Calculated formation energy and band gap of crystals of space group R-3c that contain oxygen

For 9 crystals of space group R-3c that contain oxygen, the formation energy and band gap were calculated with PBE using VASP, and the results are collected in the following table. The mean atomic mass given in the table is not a calculated result but follows directly from the chemical formula.

```
crystal    formation energy (eV/atom)  mean atomic mass (u)  band gap (eV)
Sr4HfO6                        -2.978                 56.81           3.75
NaSr3BiO6                      -2.134                 53.71           1.76
Zr3O                           -1.407                 72.42           0.00
TlFeO3                         -0.881                 61.64           0.00
ScCoO3                         -2.142                 30.38           0.39
Ba4HfO6                        -2.842                 74.89           3.11
Rb3AgO2                        -0.897                 66.05           1.74
ScMnO3                         -2.465                 29.58           0.00
Ca4HfO6                        -3.053                 39.53           3.73
```

The band gap and the formation energy broadly move in opposite directions. Where the band gap is larger, the formation energy is usually lower. Comparing Rb3AgO2 with ScMnO3 shows a departure from the tendency: Rb3AgO2 has the larger band gap (1.74 eV versus 0.00 eV) but the higher formation energy (-0.897 eV/atom versus -2.465 eV/atom). For the 3 crystals that contain hafnium, the band gap averages 3.53 eV. The remaining entries average 0.65 eV. No steady rise or fall of the band gap is seen in Ca4HfO6 3.73 eV, Sr4HfO6 3.75 eV, Ba4HfO6 3.11 eV, a series whose members differ only in one element taken from successive rows of the same group.